Calculated change in volume per atom and substitution energy of point defects in crystals that contain molybdenum

For 12 point defects in crystals that contain molybdenum, the table gives the change in volume per atom and substitution energy as calculated with r2SCAN+D3(BJ)-ATM in the unnamed plane-wave code.

\begin{tabular}{lrrrr}
\hline
crystal & crystal structure & defect & change in volume (\%) & substitution energy (eV) \\
\hline
ZnMoO4 & P2/c & Ag-doped, cell of 24 atoms & 3.597 & 3.746 \\
MoSeS & R3m & Br-doped, −3\% biaxial strain in the (0001) plane, cell of 36 atoms & 0.757 & 1.585 \\
MoSe2 & P6\_3/mmc & Y-doped, cell of 24 atoms & 4.345 & 0.337 \\
CaMoO4 & I4\_1/a & V-doped, cell of 48 atoms & -0.285 & 1.379 \\
Sr2ZnMoO6 & I4/m & Ta-doped, cell of 40 atoms & 0.298 & -1.414 \\
Mo2Te3Se & P3m1 & Br-doped, cell of 24 atoms & 0.850 & 0.840 \\
WMo2Si6 & C222 & Ga-doped, cell of 36 atoms & 0.519 & 0.164 \\
TaMoTeS3 & P3m1 & Bi-doped, cell of 24 atoms & 4.621 & 4.683 \\
SrMoO4 & I4\_1/a & Ti-doped, cell of 24 atoms & 0.478 & 2.304 \\
Ga2Mo2C & P6\_3/mmc & Al-doped, cell of 40 atoms & -0.009 & 0.034 \\
AuIrMo6 & Pm-3 & Pt-doped, cell of 32 atoms & -0.454 & -1.179 \\
KMo3Se3 & P6\_3/m & S-doped, cell of 28 atoms & -0.619 & -0.345 \\
\hline
\end{tabular}

The table places Bi-doped TaMoTeS3 at one end of the change in volume per atom range, with 4.621 %, and S-doped KMo3Se3 at the other, with -0.619 %. Crystals with a higher substitution energy mostly have a larger change in volume per atom as well. The tendency does not hold for Ti-doped SrMoO4 and Y-doped MoSe2. With 2.304 eV against 0.337 eV, Ti-doped SrMoO4 has the higher substitution energy, yet its change in volume per atom (0.478 %) is smaller than that of Y-doped MoSe2 (4.345 %). Defect energies on this page are for neutral defects, with atoms exchanged with the pure elements.